### Table of densities for crystals that contain antimony

The table lists the densities of 6 crystals that contain antimony, calculated with PBE in VASP. Mean atomic masses are taken from the formulas, not from the calculations.

| crystal | structure | mean atomic mass (u) | density (g/cm³) |
|---|---|---|---|
| TiPbSb2 | R3m | 124.6 | 5.648 |
| AlIn3Sb3As | Pmm2 | 101.5 | 5.091 |
| Zr5AlSb3 | P6_3/mcm | 94.3 | 7.328 |
| Ga2In2Sb2AsP | P1 | 89.8 | 5.189 |
| Sc4AlInSb6 | Cm | 87.7 | 4.123 |
| KZnSb | P-6m2 | 75.4 | 3.827 |

Zr5AlSb3 shows the highest density of the set, 7.328 g/cm³, and KZnSb the lowest, 3.827 g/cm³. The mean atomic mass and the density broadly increase together across the table. The trend does not hold for TiPbSb2 against Zr5AlSb3. Although TiPbSb2 has a higher mean atomic mass, 124.6 u compared with 94.3 u, its density of 5.648 g/cm³ is lower than the 7.328 g/cm³ of Zr5AlSb3. The lower density of TiPbSb2 follows from the room its atoms occupy, 36.6 Å³ per atom against 21.4 Å³ for Zr5AlSb3. This outweighs their greater mass, since density is mean atomic mass divided by volume per atom.

Whether each of these crystals can be synthesised is not established by such calculations. Some of them exist only on paper.